# Table of bulk modulus and formation energy for crystals that contain nitrogen

Below are 10 crystals that contain nitrogen with their bulk modulus and formation energy. The values come from PET-OMat-S calculations run in UPET.

| crystal | structure | bulk modulus (GPa) | formation energy (eV/atom) |
|---|---|---|---|
| Nb3V2N5 | Amm2 | 318.52 | -1.117 |
| ZrTiN2 | P4/mmm | 254.77 | -1.731 |
| Zr3HfTiN5 | Imm2 | 242.03 | -1.786 |
| Zr2VCN2 | Immm | 226.81 | -1.230 |
| Si9Ge3N16 | P1 | 201.62 | -0.897 |
| Al6GaBN8 | F-43m | 198.30 | -1.158 |
| ZrHf2Sn3N8 | C2/m | 172.94 | -0.729 |
| AlGa5N6 | Pm | 170.47 | -0.669 |
| B4As2PN | P-42m | 164.39 | 0.005 |
| Y3Al3In2N8 | Pm | 129.56 | -1.026 |

Where the formation energy is higher, the bulk modulus is mostly lower. Not every crystal fits. Nb3V2N5 has the higher formation energy (-1.117 eV/atom, against -1.786 eV/atom for Zr3HfTiN5) but the higher bulk modulus (318.52 GPa, against 242.03 GPa).

ZrHf2Sn3N8 and Y3Al3In2N8 also go against the tendency. ZrHf2Sn3N8 has the higher formation energy (-0.729 eV/atom against -1.026 eV/atom), yet its bulk modulus is higher than that of Y3Al3In2N8: 172.94 GPa against 129.56 GPa. B4As2PN has the highest formation energy in the table, 0.005 eV/atom. The lowest formation energy belongs to Zr3HfTiN5, at -1.786 eV/atom. Splitting the table helps here. The 4 crystals that contain zirconium have a mean formation energy of -1.369 eV/atom, the others one of -0.810 eV/atom.